## Crystals that contain indium compared by effective hole mass, effective electron mass and elastic constant C12

Here are 10 crystals that contain indium, with their effective hole mass, effective electron mass and elastic constant C12 as calculated with PBEsol using the unnamed code.

| crystal | hole mass (mₑ) | electron mass (mₑ) | C12 (GPa) |
|---|---|---|---|
| InAlSb2 (I-42d) | 0.090 | 0.04 | 36.81 |
| AlIn4P5 (R3m) | 0.173 | 0.08 | 47.34 |
| AlGa2In2P5 (R3m) | 0.213 | 0.10 | 48.00 |
| AlGa2In3P6 (P3m1) | 0.253 | 0.18 | 50.37 |
| AlGa2In2N5 (I-4m2) | 0.263 | 0.11 | 60.82 |
| GaInS3 (R-3) | 0.617 | 0.07 | 77.19 |
| AlGa3In2N6 (P31m) | 0.388 | 0.14 | 117.49 |
| Sc2AlInN4 (R-3m) | 0.633 | 0.52 | 133.51 |
| YAlInN3 (P3m1) | 0.711 | 0.43 | 142.01 |
| Y3ScAl4In4N12 (P3m1) | 0.709 | 0.49 | 142.56 |

Looking at elastic constant C12 alone, Y3ScAl4In4N12 leads with 142.56 GPa, and InAlSb2 trails with 36.81 GPa. As a rule, effective hole mass and elastic constant C12 rise together in this table. Not every pair fits. With an effective hole mass of 0.617 mₑ, GaInS3 is ahead of AlGa3In2N6 at 0.388 mₑ, but its elastic constant C12 of 77.19 GPa is lower than the 117.49 GPa of AlGa3In2N6. For elastic constant C12, the 5 crystals that contain nitrogen average 119.28 GPa, against 51.94 GPa for the others.